For 11 crystals of four elements, the effective hole mass and minimum direct gap were calculated with SCAN in VASP and are given in the table. Prior to these calculations, the structures had been relaxed with rev-vdW-DF2. Values of the mean atomic mass derive from the formula rather than from the calculations.

\begin{tabular}{lrrr}
\hline
crystal & mean atomic mass (u) & hole mass (mₑ) & minimum direct gap (eV) \\
\hline
Ge2BiSbTe5 (P3m1) & 123.78 & 0.041 & 0.31 \\
ScGe2SbTe5 (P3m1) & 105.55 & 0.100 & 0.37 \\
SnPbTeS (Pmn2\_1) & 121.39 & 0.107 & 0.72 \\
Ge3SnTeSe3 (Pm) & 87.64 & 0.235 & 0.59 \\
GaGe2BiS5 (P3m1) & 64.92 & 0.394 & 0.71 \\
ScGe2SbSe5 (P3m1) & 78.54 & 0.505 & 0.75 \\
WMo3Se4S4 (Pm) & 76.32 & 0.897 & 1.13 \\
GeSb2Te2Se2 (R3m) & 104.18 & 0.928 & 0.41 \\
WMo2Se2S4 (P3m1) & 73.55 & 0.931 & 0.96 \\
TiZnPbO4 (I4mm) & 54.92 & 1.004 & 0.70 \\
ZnGeSn2O4 (Cm) & 54.93 & 2.452 & 1.40 \\
\hline
\end{tabular}

Where the mean atomic mass is higher, the effective hole mass is usually smaller. GeSb2Te2Se2 does not follow this tendency. Compared with GaGe2BiS5, it has the higher mean atomic mass (104.18 u against 64.92 u), but the larger effective hole mass (0.928 mₑ against 0.394 mₑ). TiZnPbO4 and ZnGeSn2O4 have nearly the same mean atomic mass (54.92 u and 54.93 u), but their effective hole mass differs clearly (1.004 mₑ and 2.452 mₑ).